## Density, volume per atom and minimum optical phonon frequency of crystals of two elements

Calculated values, PET-OMAD-S in UPET: density, volume per atom and minimum optical phonon frequency for 8 crystals of two elements, one row per crystal. The mean atomic mass is not a result of the calculations. It follows from the formula.

```
crystal,structure,density (g/cm³),volume per atom (Å³),mean atomic mass (u),min. optical phonon at Γ (cm⁻¹)
Ta5C6,P6_3/mcm,12.662,11.6,88.80,96.2
ZnAl,R-3m,5.008,15.3,46.18,132.1
NbW2,CdI2 type,15.705,16.2,153.53,147.4
GeSn,Fmmm,6.969,22.8,95.67,43.0
SbAs3,Pm,6.231,23.1,86.63,74.6
BiAs,R3m,8.602,27.4,141.95,103.3
GeSn3,P-4m2,5.625,31.6,107.19,39.4
Bi3Sb,Pm,9.313,33.4,187.17,30.4
```

The minimum optical phonon frequency of NbW2, 147.4 cm⁻¹, is the highest minimum optical phonon frequency here, while that of Bi3Sb, 30.4 cm⁻¹, is the lowest minimum optical phonon frequency. As a rough rule, a higher minimum optical phonon frequency comes with a smaller volume per atom in these crystals. I note NbW2 as an exception. Against Ta5C6, it has the higher minimum optical phonon frequency (147.4 cm⁻¹ against 96.2 cm⁻¹), while its volume per atom is larger (16.2 Å³ against 11.6 Å³). BiAs and GeSn also go against the trend. BiAs has the higher minimum optical phonon frequency of the two (103.3 cm⁻¹ against 43.0 cm⁻¹), but its volume per atom is larger than that of GeSn (27.4 Å³ against 22.8 Å³).